### Mean nearest-neighbour distance, lattice parameter b and density of crystals of space group Ima2 that contain germanium

The mean nearest-neighbour distance, lattice parameter b and density given here for 6 crystals of space group Ima2 that contain germanium were obtained by calculation, using PBE as implemented in GPAW.

| crystal | mean nearest-neighbour distance (Å) | b (Å) | density (g/cm³) |
|---|---|---|---|
| CsNaGeAs2 | 2.7928 | 6.790 | 3.512 |
| KNaGeAs2 | 2.7925 | 6.796 | 3.239 |
| RbNaGeAs2 | 2.7816 | 6.637 | 3.325 |
| Li2AlGaGe2 | 2.6077 | 8.539 | 3.860 |
| Ge2TeS3 | 2.4841 | 10.378 | 4.686 |
| GeSnN2 | 1.9788 | 7.812 | 6.334 |

In most cases, a crystal whose mean nearest-neighbour distance is larger has a lattice parameter b that is smaller, although there are exceptions. CsNaGeAs2 and RbNaGeAs2 go against this tendency. The mean nearest-neighbour distance of CsNaGeAs2 (2.7928 Å) is larger than that of RbNaGeAs2 (2.7816 Å), yet its lattice parameter b (6.790 Å) is larger than the lattice parameter b of RbNaGeAs2 (6.637 Å). Whether each of these crystals can be made is not something these calculations can show. Some exist only on paper.